Below are 8 films that contain aluminium, each with its minimum direct gap and mean nearest-neighbour distance as calculated with PBEsol in the unnamed plane-wave code.

| crystal | crystal structure | film | minimum direct gap (eV) | mean nearest-neighbour distance (Å) |
|---|---|---|---|---|
| AlGaIn2Sb4(11-20) | P3m1 | 11.2 Å | 0.889 | 2.7005 |
| AlAuTe2(11-20) | P3m1 | 4.4 Å | 2.060 | 2.5906 |
| AlIn4Sb2P3(010) | R3m | 4.3 Å | 1.706 | 2.4996 |
| Al2In3As2P3(11-20) | R3m | 6.1 Å | 0.567 | 2.4450 |
| AlGaIn2As3P(010) | Cm | 8.2 Å | 1.299 | 2.4419 |
| AlIn2P3(010) | Imm2 | 6.1 Å | 0.927 | 2.4388 |
| Al3SbAsP(010) | Cm | 6.1 Å | 0.333 | 2.4203 |
| ScZnAlO4(11-20) | R3m | 6.4 Å | 3.220 | 1.8801 |

Of all entries, AlGaIn2Sb4(11-20) reaches the largest mean nearest-neighbour distance (2.7005 Å), while ScZnAlO4(11-20) shows the smallest (1.8801 Å). In this table, the mean nearest-neighbour distance and the minimum direct gap show no clear relation.